This table holds calculated band gap and lattice parameter a for 16 crystals of space group P3m1. The method is PBEsol+D3, the program GPAW 26.7.0. The formula alone fixes the mean atomic mass, so it is not a result of the calculations.

```json
[
  {"crystal": "MgGeAs2", "band gap (eV)": 0.000, "a (Å)": 4.09, "mean atomic mass (u)": 61.7},
  {"crystal": "SiGe5Sn2", "band gap (eV)": 0.000, "a (Å)": 4.13, "mean atomic mass (u)": 78.6},
  {"crystal": "MgPbAs2", "band gap (eV)": 0.000, "a (Å)": 4.33, "mean atomic mass (u)": 95.3},
  {"crystal": "Hg2TeS", "band gap (eV)": 0.000, "a (Å)": 4.33, "mean atomic mass (u)": 140.2},
  {"crystal": "Si3Ge2SnC2", "band gap (eV)": 0.000, "a (Å)": 3.58, "mean atomic mass (u)": 46.5},
  {"crystal": "GaInAsP", "band gap (eV)": 0.000, "a (Å)": 4.04, "mean atomic mass (u)": 72.6},
  {"crystal": "MgSiAs2", "band gap (eV)": 0.000, "a (Å)": 3.99, "mean atomic mass (u)": 50.6},
  {"crystal": "Al2Ga2AsN3", "band gap (eV)": 0.000, "a (Å)": 3.27, "mean atomic mass (u)": 38.8},
  {"crystal": "Si3Ge2PbC2", "band gap (eV)": 0.000, "a (Å)": 3.63, "mean atomic mass (u)": 57.6},
  {"crystal": "MgSnAs2", "band gap (eV)": 0.000, "a (Å)": 4.25, "mean atomic mass (u)": 73.2},
  {"crystal": "Zn2TeS", "band gap (eV)": 0.288, "a (Å)": 3.99, "mean atomic mass (u)": 72.6},
  {"crystal": "Al2GaSb3", "band gap (eV)": 0.616, "a (Å)": 4.32, "mean atomic mass (u)": 81.5},
  {"crystal": "SnSeS", "band gap (eV)": 0.625, "a (Å)": 3.72, "mean atomic mass (u)": 76.6},
  {"crystal": "Al3SbAs2", "band gap (eV)": 0.662, "a (Å)": 4.11, "mean atomic mass (u)": 58.8},
  {"crystal": "Al2GaAs3", "band gap (eV)": 1.166, "a (Å)": 4.00, "mean atomic mass (u)": 58.1},
  {"crystal": "Al2GaP3", "band gap (eV)": 1.413, "a (Å)": 3.86, "mean atomic mass (u)": 36.1}
]
```

The series MgSiAs2 3.99 Å, MgGeAs2 4.09 Å, MgSnAs2 4.25 Å, MgPbAs2 4.33 Å replaces one element by the next in its group, and each step raises the lattice parameter a. The mean atomic mass mostly rises with the lattice parameter a: a larger lattice parameter a tends to mean a higher mean atomic mass. Exceptions exist. For Al3SbAs2, the lattice parameter a is 4.11 Å and the mean atomic mass 58.8 u, for SnSeS they are 3.72 Å and 76.6 u, so the lattice parameter a of Al3SbAs2 is larger while its mean atomic mass is lower.

As a rule, PBEsol+D3 underestimates band gaps relative to measurement. These results say nothing about whether every crystal listed can be made. Some of them exist only on paper.